### Single layers that contain tellurium: energy above the bulk and band gap

The table lists the energy above the bulk and band gap of 7 single layers that contain tellurium, calculated with PBE+D3(BJ) in VASP.

```
crystal,energy above the bulk (J/m²),band gap (eV)
AlGaTe2,0.3,1.85
HfSnTeSe3,0.4,0.00
ZrSnTe4,0.4,0.00
InBi4SbTe9,0.4,0.65
PtSiTeSe2S,0.5,0.70
NbFeTe3,0.6,0.00
Mo2TeSe3,0.6,1.38
```

Here the band gap and the energy above the bulk do not vary together in any recognizable way.